## Values of band gap, density and mean nearest-neighbour distance in crystals that contain barium

Here are 8 crystals that contain barium with their band gap, density and mean nearest-neighbour distance. The values were calculated with PBEsol, using Quantum ESPRESSO. The mean atomic mass is fixed by the formula, so it is not something the calculations produced.

```
crystal                 band gap (eV)  mean atomic mass (u)  density (g/cm³)  mean nearest-neighbour distance (Å)
Ba4Hf2TiSnO12 (I4/mmm)            3.0                    63             7.57                               2.1926
BaSrZrTiO6 (P4mm)                 2.0                    46             5.76                               2.1398
BaCdF4 (P4/mmm)                   3.8                    54             5.60                               2.4405
BaSrO4 (Cmmm)                     2.4                    48             5.30                               1.8618
BaBeTe2 (P3m1)                    0.8                   100             4.76                               2.6626
BaHCl (P4/nmm)                    3.0                    58             4.31                               2.8128
Cs2BaSnI6 (P4/m)                  1.5                   128             4.30                               3.3108
Ba6NaLiN2 (P-6m2)                 0.0                    88             3.67                               2.9742
```

Of the crystals in the table, Cs2BaSnI6 has the largest mean nearest-neighbour distance (3.3108 Å) and BaSrO4 the smallest mean nearest-neighbour distance (1.8618 Å). On the whole, the mean atomic mass goes up with the mean nearest-neighbour distance: where the mean nearest-neighbour distance is larger, the mean atomic mass is mostly higher too. An example that does not fit is BaSrZrTiO6, whose mean nearest-neighbour distance of 2.1398 Å is larger than the 1.8618 Å of BaSrO4, while its mean atomic mass, at 46 u, is lower than the 48 u of BaSrO4.